**Density of states near the Fermi level and work function across a set of films with (001) faces that contain silicon**

For this report, 12 films with (001) faces that contain silicon were studied. Their density of states near the Fermi level and work function, as calculated with PBE in CP2K 2026.2, are shown in the table. For the relaxation of the crystal structures, PBEsol was used, a different method from the one behind these values.

```
crystal,crystal structure,film,DOS within 0.2 eV of the Fermi level (states/eV per atom),work function (eV)
Ta2MoSi6(001),C222,6.5 Å,0.815,4.2
TiSi2(001),Fddd,4.3 Å,0.753,4.0
ZrSiGe(001),C2/c,6.8 Å,0.705,3.7
WSiGe(001),–,"12 Å, Ge at the surface",0.617,4.4
ZrHfSi2(001),–,"12 Å, Zr at the surface",0.581,3.3
Ta3Si2Ge4(001),C222,20.0 Å,0.553,4.5
TaNbMoSi6(001),–,"13 Å, Mo at the surface",0.482,4.4
TaSiGe(001),C2,20.0 Å,0.476,4.4
Ta2W5Si5Ge3(001),–,"12 Å, Ta at the surface",0.440,4.3
W3Mo2Si10(001),C2/m,14.8 Å,0.375,5.1
PdSi(001),Pnma,15.2 Å,0.370,4.5
WSi2(001),I4/mmm,15.7 Å,0.357,4.6
```

The density of states near the Fermi level ranges from 0.357 states/eV per atom for WSi2(001) up to 0.815 states/eV per atom for Ta2MoSi6(001). On the whole, the density of states near the Fermi level tends to be lower where the work function is larger. Ta2MoSi6(001) departs from this tendency: its work function is larger than that of ZrHfSi2(001) (4.2 eV against 3.3 eV), yet its density of states near the Fermi level is higher (0.815 states/eV per atom against 0.581 states/eV per atom). The same kind of deviation appears for Ta3Si2Ge4(001) and Ta2W5Si5Ge3(001). The work function of Ta3Si2Ge4(001) is larger (4.5 eV against 4.3 eV), while its density of states near the Fermi level, 0.553 states/eV per atom, is higher than the value of 0.440 states/eV per atom for Ta2W5Si5Ge3(001). For the crystals that contain tungsten, 4 in total, the mean density of states near the Fermi level is 0.447 states/eV per atom. For the rest it is 0.592 states/eV per atom.